# Films that contain oxygen: ionisation energy, electron affinity and minimum direct gap

I ran r2SCAN+D3(BJ) calculations in the unnamed code for 16 films that contain oxygen, and the table collects the resulting ionisation energy, electron affinity and minimum direct gap.

```
crystal,crystal structure,film,ionisation energy (eV),electron affinity (eV),minimum direct gap (eV)
V2O5(100),Pmmn,3.5 Å,7.88,5.215,2.78
CaRu2O6(11-20),P-31m,10.4 Å,5.38,5.100,0.30
Nb2O5(010),Pmmn,19.3 Å,6.08,4.462,2.25
CdSO4(100),Pmn2_1,13.0 Å,7.92,4.284,4.10
ZrSO(100),P4/nmm,9.0 Å,6.15,4.215,1.93
MgTiO3(11-20),R3c,10.1 Å,7.31,4.014,3.31
NbAlO4(010),Pbcn,11.3 Å,7.13,3.923,3.26
MgZnO2(010),C2/m,4.5 Å,4.54,3.922,0.67
AlCuO2(10-10),P6_3/mmc,4.9 Å,4.78,3.038,2.71
ZrO2(101),P4_2/nmc,11.8 Å,7.07,2.887,4.32
Sr2SnO4(110),Cmce,13.0 Å,5.47,2.531,3.01
SiO2(101),rutile,9.0 Å,7.27,2.333,4.94
CuScO2(11-20),P6_3/mmc,6.5 Å,4.32,1.801,2.52
LaSO(110),Cmce,8.0 Å,3.92,1.620,2.39
BeO(101),P4_2/mnm,9.3 Å,7.50,1.258,6.25
KClO3(11-20),R3m,17.1 Å,6.67,1.087,5.58
```

The minimum direct gap and the ionisation energy largely move in step: the larger the one, the higher the other, as a rule. The rule does not hold for KClO3(11-20) compared with V2O5(100). Its minimum direct gap is larger (5.58 eV versus 2.78 eV), but its ionisation energy is lower (6.67 eV versus 7.88 eV).

I found another exception in AlCuO2(10-10) and ZrSO(100). Although AlCuO2(10-10) has the larger minimum direct gap of the two, 2.71 eV versus 1.93 eV, its ionisation energy is lower: 4.78 eV against 6.15 eV for ZrSO(100). CdSO4(100) has the highest ionisation energy here (7.92 eV), while LaSO(110) sits at the other end with 3.92 eV.